**The densities of states near the Fermi level of crystals that contain titanium**

Calculations with AM05 in SIESTA give the densities of states near the Fermi level of the 6 crystals that contain titanium listed below. Before these calculations, all structures were relaxed with a different method, PBE. Unlike the other columns, the mean atomic mass comes from the chemical formula, not from the calculations.

```
crystal     structure  mean atomic mass (u)  DOS within 0.2 eV of the Fermi level (states/eV per atom)
LaTiRuSnO6      F-43m                  50.3                                                       0.40
TiSiGe           F222                  49.5                                                       0.37
Ti2Nb3N5         R-3m                  44.4                                                       0.45
TiAl2Cu           R3m                  41.3                                                       0.59
Ti3AlB          Pm-3m                  36.3                                                       0.61
Ti2SiC         P2_1/m                  34.0                                                       0.51
```

The density of states near the Fermi level ranges from 0.37 states/eV per atom for TiSiGe to 0.61 states/eV per atom for Ti3AlB. There is a tendency for the mean atomic mass to be lower in crystals whose density of states near the Fermi level is higher. The tendency does not hold for LaTiRuSnO6 and TiSiGe. The density of states near the Fermi level of LaTiRuSnO6 is higher (0.40 states/eV per atom against 0.37 states/eV per atom), but its mean atomic mass is higher (50.3 u against 49.5 u).